Calculated density of states near the Fermi level, work function and surface energy of films that contain indium

The table lists the density of states near the Fermi level, work function and surface energy of 12 films that contain indium, calculated with PBE in SIESTA 5.4.2.

```
crystal          crystal structure    film  DOS within 0.2 eV of the Fermi level (states/eV per atom)  work function (eV)  surface energy (J/m²)
In2Ag(10-11)                 P-3m1   8.1 Å                                                       0.31                3.74                  0.546
In3Sn2(110)                   C2/m   9.2 Å                                                       0.40                3.78                  0.320
InAu3(100)                    Pmmn   9.6 Å                                                       0.43                4.80                  0.807
InAgAu3(11-20)                P3m1   6.9 Å                                                       0.39                4.38                  0.862
La3In(111)              Cu3Au type  11.7 Å                                                       1.29                2.39                  0.835
La3ScIn2(10-10)              P-3m1  19.2 Å                                                       1.20                2.72                  0.926
In8CuAu(010)                  C222  17.9 Å                                                       0.41                3.68                  0.415
InAuSn(001)                   C2/m  11.6 Å                                                       0.46                3.91                  0.419
La6MgIn(010)                    Cm   7.5 Å                                                       1.47                1.98                  0.907
AlIn2P3(10-10)               P-3m1   9.9 Å                                                       0.27                4.19                  0.572
Li2LuIn(110)               Heusler   9.6 Å                                                       0.66                2.71                  1.014
La2InNi2(101)               P4/mbm   3.5 Å                                                       0.89                1.95                  1.218
```

Crystals with a higher density of states near the Fermi level tend to have a smaller work function. InAu3(100) departs from this trend: its density of states near the Fermi level of 0.43 states/eV per atom exceeds the 0.31 states/eV per atom of In2Ag(10-11), yet its work function of 4.80 eV is larger than the 3.74 eV of In2Ag(10-11).